### Crystals of space group P-3m1: bulk modulus and elastic constant C11

Computed with r2SCAN+rVV10 (VASP): bulk modulus and elastic constant C11 for 13 crystals of space group P-3m1. The mean atomic mass is not a computed result, it follows from the formula.

```
crystal  mean atomic mass (u)  bulk modulus (GPa)  C11 (GPa)
HfTiS4                     59                  40     155.86
MnH2O2                     18                  63     151.94
Hf2Se3S                   104                  36     133.53
HC                          7                  86     576.54
HfSnS4                     71                  38     147.07
GeH                        37                  25     109.84
SiH                        15                  26     124.56
CaH2O2                     15                  45     114.00
NiH2O2                     19                  78     195.79
MoSeS                      69                  51     203.42
HfSnSe4                   102                  33     118.69
CdH2O2                     29                  58     123.43
MgH2O2                     12                  64     183.43
```

The highest bulk modulus belongs to HC (86 GPa) and the lowest to GeH (25 GPa). Where the bulk modulus is higher, the elastic constant C11 is mostly higher as well. An exception: CaH2O2 has a higher bulk modulus than Hf2Se3S (45 GPa, 36 GPa), and still its elastic constant C11 is lower (114.00 GPa, 133.53 GPa).